This table lists density and formation energy for 8 crystals of space group P6_3mc, all calculated with LDA in VASP 6.6.1. One thing to remember about LDA: it tends to underestimate volumes slightly, which pushes densities slightly up.

| crystal | density (g/cm³) | formation energy (eV/atom) |
|---|---|---|
| WSiC2 | 8.58 | 0.31 |
| TiNbMn4 | 8.22 | -0.27 |
| MoN | 9.41 | -0.86 |
| K5AuBiP | 3.88 | -0.42 |
| TiSeS | 4.59 | -1.18 |
| K5AuAsP | 3.36 | -0.45 |
| K5AuSbP | 3.42 | -0.45 |
| NbBiC2 | 7.37 | 0.84 |

If you try to line up density against formation energy here, no pattern really shows up.